**Calculated change in volume per atom, maximum gap near the Fermi level and distance to the site's neighbours of point defects in crystals that contain germanium**

The table lists change in volume per atom, maximum gap near the Fermi level and distance to the site's neighbours for 8 point defects in crystals that contain germanium, calculated with PBEsol in GPAW.

| crystal | crystal structure | defect | change in volume (%) | max. gap near the Fermi level (eV) | mean distance to neighbours (Å) |
|---|---|---|---|---|---|
| Si2GeSnO8 | Immm | Ta-doped, cell of 48 atoms | 0.272 | 2.33 | 1.988 |
| Si2Ge3 | Cm | 12.5% B | -4.422 | 0.22 | 2.105 |
| Si2Ge | C2/m | B-doped, cell of 24 atoms | -3.825 | 0.28 | 2.094 |
| Ge2N2O | Cmc2_1 | Cl-doped, cell of 30 atoms | 4.902 | 2.28 | 2.351 |
| Si3Ge3N8 | Pm | O-doped, cell of 28 atoms | 1.386 | 2.34 | 1.882 |
| GeSn3O8 | Immm | As-doped, cell of 24 atoms | 8.406 | 0.27 | 2.232 |
| Si7Ge | I-42m | Al-doped, cell of 32 atoms | 0.812 | 0.23 | 2.436 |
| GeO2 | Pbcn | 12.5% Ag | 3.118 | 0.67 | 2.037 |

The maximum gap near the Fermi level is largest for O-doped Si3Ge3N8, at 2.34 eV, and smallest for Si2Ge3 with 12.5% B, at 0.22 eV. A smaller distance to the site's neighbours is mostly found in crystals whose maximum gap near the Fermi level is larger. The trend fails for Cl-doped Ge2N2O against Si2Ge3 with 12.5% B. Maximum gap near the Fermi level: 2.28 eV and 0.22 eV. Distance to the site's neighbours: 2.351 Å and 2.105 Å. So Cl-doped Ge2N2O has the larger maximum gap near the Fermi level, yet its distance to the site's neighbours is larger.